For 10 point defects in crystals that contain oxygen, the table gives maximum gap near the Fermi level, maximum atomic spin moment and change in volume per atom as calculated with PBEsol in the unnamed plane-wave code.

```
crystal,crystal structure,defect,max. gap near the Fermi level (eV),max. spin moment of an atom (μB),change in volume (%)
ScTaO4,P2/c,"Ca-doped, cell of 24 atoms",4.1,0.111,3.24
TiO2,I4_1/amd,"Rh-doped, cell of 30 atoms",1.3,0.517,0.33
Zr3TiO8,P-43m,3.12% N,2.9,0.395,0.32
SiGeO4,C2,"Sb-doped, cell of 36 atoms",1.9,0.201,1.46
SiO2,P3_221,4.17% Li,5.0,0.510,1.69
Ta3VO10,Pm,2.5% N,0.4,0.554,0.31
CuScO2,P6_3/mmc,"P-doped, cell of 32 atoms",1.6,0.208,3.56
HfTiO4,P2_1/m,"P-doped, cell of 48 atoms",1.4,0.126,3.68
Ta2O5,C2/c,12.5% Ir,1.5,0.804,-0.85
Y2Sc4O9,R3,5.56% N,2.4,0.585,0.34
```

Maximum atomic spin moment and change in volume per atom tend to move in opposite directions, a larger maximum atomic spin moment mostly paired with a smaller change in volume per atom. Against this tendency, Y2Sc4O9 with 5.56% N has a larger maximum atomic spin moment than Zr3TiO8 with 3.12% N (0.585 μB against 0.395 μB) and yet a larger change in volume per atom (0.34 % against 0.32 %). The 3 crystals that contain scandium have a mean change in volume per atom of 2.38 %, the others one of 0.99 %.